### Defect formation energy, maximum shift of a host atom and outward shift of the neighbours for selenium vacancies

For 15 selenium vacancies, the defect formation energy, maximum shift of a host atom and outward shift of the neighbours were calculated with MACE-MPA-0+D3(BJ) in MACE 0.3.16. The values are given below.

| crystal | crystal structure | defect | defect formation energy (eV) | max. shift of a host atom (Å) | mean outward shift of neighbours (Å) |
|---|---|---|---|---|---|
| K2Se3 | Cmc2_1 | Se vacancy (5-fold site), cell of 29 atoms | −0.6 | 0.7 | −0.57 |
| BaSe | rock salt | Se vacancy, cell of 31 atoms | 0.1 | 0.1 | 0.08 |
| Sb2TeSe2 | R3m | Se vacancy (3-fold site), +3% biaxial strain in the (0001) plane, cell of 34 atoms | 1.3 | 0.2 | 0.03 |
| MoSe2 | P6_3/mmc | Se vacancy, cell of 23 atoms | 1.9 | 0.0 | −0.02 |
| GaInSeS | P-6m2 | Se vacancy, cell of 31 atoms | 1.9 | 0.3 | −0.33 |
| GaInSe2 | P6_3mc | Se vacancy (next to 3 In), cell of 31 atoms | 2.1 | 0.4 | −0.34 |
| In4TeSe2S | P3m1 | Se vacancy (site 2 of 2), cell of 31 atoms | 2.5 | 0.3 | −0.33 |
| WMoSe2S2 | P-6m2 | Se vacancy, cell of 23 atoms | 2.6 | 0.1 | −0.05 |
| W2Se3S | P3m1 | Se vacancy (site 2 of 3), cell of 23 atoms | 2.8 | 0.1 | −0.06 |
| Ga4Se3S | P3m1 | Se vacancy (site 2 of 3), +2% biaxial strain in the (0001) plane, cell of 31 atoms | 2.9 | 0.2 | −0.20 |
| WMo3Se8 | Pmm2 | Se vacancy (site 1 of 4), cell of 23 atoms | 2.9 | 0.0 | −0.01 |
| ZrHf2Se6 | P-3m1 | Se vacancy (site 3 of 3), cell of 35 atoms | 3.3 | 0.1 | 0.14 |
| Al2TeSe | – | Se vacancy, sheet, cell of 35 atoms | 3.4 | 0.4 | −0.35 |
| BeSe | wurtzite | Se vacancy, −3% biaxial strain in the (0001) plane, cell of 35 atoms | 3.8 | 0.5 | 0.41 |
| ThSeO | P4/nmm | Se vacancy, cell of 23 atoms | 3.9 | 0.1 | −0.03 |

The Se vacancy in ThSeO has the highest defect formation energy (3.9 eV) and the Se vacancy in K2Se3 the lowest defect formation energy (−0.6 eV). No clear relation between the defect formation energy and the outward shift of the neighbours is seen in this table. Only neutral defects were considered, and atoms were taken as exchanged with the pure elements.